### Static permittivity and band gap of crystals of space group Immm

The table below lists the static permittivity and band gap of 8 crystals of space group Immm, calculated with PBE in VASP.

| crystal | static relative permittivity | band gap (eV) |
|---|---|---|
| Hf2SiGeO8 | 23 | 1.6 |
| TiSn3O8 | 24 | 1.7 |
| Ce2ZrO6 | 64 | 1.9 |
| Si3GeO8 | 13 | 3.5 |
| Na3BrCl2 | 7 | 4.4 |
| Cs3BrCl2 | 6 | 4.4 |
| K3BrCl2 | 6 | 4.6 |
| CaMg3F8 | 7 | 6.6 |

The band gap ranges from 1.6 eV for Hf2SiGeO8 to 6.6 eV for CaMg3F8. The static permittivity and the band gap tend to move in opposite directions: a higher static permittivity usually comes with a smaller band gap.

Not every pair follows the pattern. For Ce2ZrO6 and Hf2SiGeO8, the static permittivities are 64 and 23, so Ce2ZrO6 has the higher static permittivity, yet the band gaps are 1.9 eV and 1.6 eV, and the band gap of Ce2ZrO6 is the larger one. A further case of this kind is CaMg3F8 compared with Cs3BrCl2. Although CaMg3F8 has the higher static permittivity of the two, at 7 against 6, its band gap is larger, at 6.6 eV against 4.4 eV. The 4 crystals that contain oxygen have a mean band gap of 2.2 eV, and the others one of 5.0 eV.